## The calculated band gap, refractive index and mean nearest-neighbour distance of a set of crystals that contain aluminium

The table brings together 9 crystals that contain aluminium and their band gap, refractive index and mean nearest-neighbour distance, every figure the result of a calculation with r2SCAN, run in the unnamed code.

| crystal | band gap (eV) | long-wavelength refractive index | mean nearest-neighbour distance (Å) |
|---|---|---|---|
| YSc2AlN4 (R3m) | 0.592 | 2.927 | 2.226 |
| Al4GaInAs2P4 (C2) | 1.763 | 2.899 | 2.406 |
| Al3As2P (I-4m2) | 1.808 | 2.811 | 2.421 |
| ScAl2InN4 (Pmmm) | 2.515 | 2.570 | 2.159 |
| AlGaInB5N8 (Pm) | 2.916 | 2.292 | 1.621 |
| AlGa5N6 (P3m1) | 2.615 | 2.277 | 1.930 |
| AlN (P6_3/mmc) | 4.030 | 2.074 | 1.901 |
| ZnAlNO (Pmc2_1) | 2.482 | 2.042 | 1.863 |
| YAlO3 (R-3c) | 5.671 | 1.987 | 1.959 |

On the whole, crystals with a higher refractive index have a smaller band gap, though the rule is not strict. The comparison of AlGaInB5N8 with ZnAlNO goes against the trend. With 2.292 to 2.042, AlGaInB5N8 has the higher refractive index, but with 2.916 eV to 2.482 eV, its band gap is the larger of the two. YSc2AlN4 has the highest refractive index in the table, 2.927, and YAlO3 the lowest refractive index, 1.987.